# Results for crystals that contain platinum: mean nearest-neighbour distance and formation energy

Using UPET at the PET-MAD-S 1.6 level, we calculated the mean nearest-neighbour distance and formation energy of 15 crystals that contain platinum. The table summarizes the results. The mean atomic mass is not a calculated result but follows from the chemical formula.

| crystal | structure | mean nearest-neighbour distance (Å) | formation energy (eV/atom) | mean atomic mass (u) |
|---|---|---|---|---|
| YPt2Si2 | P4/nmm | 2.57 | −1.16 | 107.0 |
| ZrPtSi | half-Heusler | 2.64 | −1.12 | 104.8 |
| La3GaIn2Pt3 | Amm2 | 2.88 | −1.11 | 144.6 |
| Ba2AuPtAs2 | P-6m2 | 2.85 | −1.10 | 136.1 |
| MgPt | P2_13 | 2.66 | −0.75 | 109.7 |
| PdPtSi2 | Pmc2_1 | 2.43 | −0.61 | 89.4 |
| Sr2AgPt | R3m | 2.96 | −0.50 | 119.5 |
| Zn2Pt | antifluorite | 2.57 | −0.42 | 108.6 |
| Pt7Sn | Fm-3m | 2.82 | −0.20 | 185.5 |
| Zn4PtTe4Se | P4mm | 2.63 | −0.10 | 104.6 |
| Pd3Pt | I4/mmm | 2.76 | −0.04 | 128.6 |
| Pt3Rh | Cu3Au type | 2.77 | −0.04 | 172.0 |
| PdPt4 | R-3m | 2.77 | −0.02 | 177.3 |
| Na2PtSi2 | P-3m1 | 2.53 | 0.04 | 59.4 |
| Ta3AgPtW3 | Pmmm | 2.77 | 0.05 | 174.7 |

The largest mean nearest-neighbour distance belongs to Sr2AgPt (2.96 Å), the smallest to PdPtSi2 (2.43 Å). In most cases, the mean nearest-neighbour distance is larger where the mean atomic mass is higher. PdPt4 departs from this trend: its mean atomic mass of 177.3 u exceeds the 119.5 u of Sr2AgPt, yet its mean nearest-neighbour distance of 2.77 Å is smaller than the 2.96 Å of Sr2AgPt. Ta3AgPtW3 and Ba2AuPtAs2 break the trend as well: the mean atomic mass of Ta3AgPtW3 is higher (174.7 u against 136.1 u), while its mean nearest-neighbour distance is smaller (2.77 Å against 2.85 Å).